**Calculated maximum atomic spin moment and gap between filled and empty levels of point defects in crystals that contain sulfur**

We report here the maximum atomic spin moment and gap between filled and empty levels of 10 point defects in crystals that contain sulfur, as calculated at the r2SCANh level in VASP 6.6.1. The structures were not relaxed in this step but had already been optimised with r2SCAN.

| crystal | crystal structure | defect | max. spin moment of an atom (μB) | gap between filled and empty levels (eV) |
|---|---|---|---|---|
| Zn2BeS3 | P3m1 | 25% In | 0.248 | 0.151 |
| Cd3TeS2 | Cmc2_1 | Sb-doped, cell of 36 atoms | 0.257 | 0.968 |
| Li2S | antifluorite | Zn-doped, cell of 48 atoms | 0.281 | 0.916 |
| Mg3TeSeS | Imm2 | As-doped, cell of 30 atoms | 0.346 | 1.260 |
| KBiS2 | R-3m | Bi-on-S antisite, cell of 28 atoms | 0.393 | 0.686 |
| Hg3S2Cl2 | I2_13 | 25% Se | 0.423 | 0.000 |
| InAgS2 | I-42d | Pt-doped, cell of 32 atoms | 0.569 | 0.739 |
| BeS | zinc blende | Ge-doped, cell of 54 atoms | 0.605 | 0.000 |
| Cr2CdS4 | spinel | Sb-doped, cell of 28 atoms | 3.251 | 0.000 |
| CrCuS2 | R3m | Mn-doped, cell of 28 atoms | 4.169 | 0.000 |

The gap between filled and empty levels broadly decreases as the maximum atomic spin moment increases across the table. As-doped Mg3TeSeS and Zn2BeS3 with 25% In depart from this pattern: with 0.346 μB against 0.248 μB, As-doped Mg3TeSeS has the larger maximum atomic spin moment, yet its gap between filled and empty levels of 1.260 eV is larger than the 0.151 eV found for Zn2BeS3 with 25% In. At 4.169 μB, the maximum atomic spin moment of Mn-doped CrCuS2 is the largest in the set. The smallest value, 0.248 μB, belongs to Zn2BeS3 with 25% In.